The table that follows gives calculated values of net spin moment per atom, mean nearest-neighbour distance, density of states near the Fermi level and formation energy for 12 crystals that contain sodium. All calculations were run in VASP 6.6.1 with PBEsol.

```
crystal     structure  net moment per atom (μB)  mean nearest-neighbour distance (Å)  DOS within 0.2 eV of the Fermi level (states/eV per atom)  formation energy (eV/atom)
NaScMn4As4       C2/m                     0.714                                 2.46                                                        0.6                     −0.3840
Na2MnN2         P-3m1                     0.478                                 2.13                                                        0.4                     −0.1086
Cs2NaMnF6       Fm-3m                     0.400                                 2.22                                                        0.5                     −2.7052
NaFeBi2O6          R3                     0.489                                 2.09                                                        0.3                     −1.2350
Na2CdFeAs2      P-4m2                     0.568                                 2.77                                                        0.7                     −0.1534
Na2NdBiSb      P4/nmm                     0.712                                 3.03                                                        1.1                     −0.3960
NaLiFe2Sb2       P4mm                     0.767                                 2.70                                                        0.5                     −0.1275
NaLaRu2O6      P4/mmm                     0.064                                 2.08                                                        0.7                     −1.7879
NaVSeO           Pmm2                     0.500                                 2.13                                                        0.4                     −1.2605
NaCoO2           Pmmn                     0.160                                 1.95                                                        0.8                     −1.2584
NaLiFe2Bi2       P4mm                     0.828                                 2.77                                                        0.4                      0.0423
Na2CuO2         P-3m1                     0.200                                 2.19                                                        0.4                     −0.7437
```

Of the crystals listed, NaLiFe2Bi2 has the largest net spin moment per atom, at 0.828 μB, and NaLaRu2O6 the smallest, at 0.064 μB. Crystals with a larger mean nearest-neighbour distance tend to have a larger net spin moment per atom as well. The tendency is not without exceptions. Thus Na2CuO2 has a larger mean nearest-neighbour distance than NaFeBi2O6 (2.19 Å against 2.09 Å), yet its net spin moment per atom is smaller: 0.200 μB compared with 0.489 μB. The 5 crystals that contain oxygen have a mean net spin moment per atom of 0.283 μB, compared with 0.638 μB for the rest. It should be kept in mind that calculations like these cannot tell whether all of the crystals can be made. Several exist only on paper.